For 10 films that contain indium, we calculated the minimum direct gap, electron affinity and ionisation energy. The calculations used PBE+D3(BJ) and were carried out in SIESTA 5.4.2. Before these calculations, the structures had already been relaxed with PBE.

<table>
<tr><th>crystal</th><th>crystal structure</th><th>film</th><th>minimum direct gap (eV)</th><th>electron affinity (eV)</th><th>ionisation energy (eV)</th></tr>
<tr><td>LiInTe2(11-20)</td><td>P3m1</td><td>6.9 Å</td><td>1.274</td><td>4.12</td><td>5.31</td></tr>
<tr><td>In5As3P2(11-20)</td><td>R3m</td><td>4.3 Å</td><td>1.923</td><td>3.33</td><td>5.13</td></tr>
<tr><td>GaInS3(010)</td><td>Cm</td><td>5.8 Å</td><td>1.978</td><td>4.01</td><td>5.96</td></tr>
<tr><td>AlIn4As3P2(11-20)</td><td>R3m</td><td>8.5 Å</td><td>1.263</td><td>3.76</td><td>5.02</td></tr>
<tr><td>MgAlInO4(11-20)</td><td>R3m</td><td>8.3 Å</td><td>1.782</td><td>3.83</td><td>5.60</td></tr>
<tr><td>InAs(110)</td><td>zinc blende</td><td>17.5 Å</td><td>0.415</td><td>4.36</td><td>4.77</td></tr>
<tr><td>InAlN2(100)</td><td>Pna2_1</td><td>14.4 Å</td><td>1.162</td><td>4.14</td><td>5.12</td></tr>
<tr><td>In4SbAs3(11-20)</td><td>P3m1</td><td>8.9 Å</td><td>1.015</td><td>3.85</td><td>4.86</td></tr>
<tr><td>GaInAs2(11-20)</td><td>R3m</td><td>10.6 Å</td><td>0.819</td><td>3.99</td><td>4.81</td></tr>
<tr><td>Ga2In3As3P2(11-20)</td><td>R3m</td><td>8.4 Å</td><td>1.218</td><td>3.80</td><td>5.02</td></tr>
</table>

There is a clear tendency here. The ionisation energy is usually higher when the minimum direct gap is larger. AlIn4As3P2(11-20) and InAlN2(100) break the pattern. The minimum direct gap of AlIn4As3P2(11-20), 1.263 eV, is larger than the 1.162 eV of InAlN2(100). Even so, its ionisation energy is lower: 5.02 eV against 5.12 eV. The ionisation energy is highest for GaInS3(010) (5.96 eV) and lowest for InAs(110) (4.77 eV).